The following table reports calculated maximum atomic spin moment and substitution energy for 11 silver-doped crystals, obtained with r2SCAN in the unnamed code.

```
crystal   crystal structure                      defect  max. spin moment of an atom (μB)  substitution energy (eV)
MnGa2Se4                I-4  Ag-doped, cell of 35 atoms                             4.407                     2.192
Al2O3                  R-3c  Ag-doped, cell of 70 atoms                             0.799                     9.976
MnNiHO3              Cmc2_1  Ag-doped, cell of 24 atoms                             3.362                     5.153
Fe                      fcc  Ag-doped, cell of 27 atoms                             2.959                     1.129
SnO2                   Pbcn  Ag-doped, cell of 24 atoms                             0.346                     7.184
ZnGeN2               Pna2_1  Ag-doped, cell of 32 atoms                             0.257                     3.804
In2S3                  R-3c  Ag-doped, cell of 40 atoms                             0.377                     3.077
InN                wurtzite  Ag-doped, cell of 36 atoms                             0.379                     4.568
MgSe            zinc blende  Ag-doped, cell of 54 atoms                             0.176                     3.781
MgZnO2               Pmc2_1  Ag-doped, cell of 32 atoms                             0.318                     6.713
Si3N4                P6_3/m  Ag-doped, cell of 42 atoms                             0.626                    10.496
```

No systematic correlation between the maximum atomic spin moment and the substitution energy is apparent in these data. The 4 crystals that contain oxygen have a mean substitution energy of 7.256 eV, compared with 4.150 eV for the remaining crystals.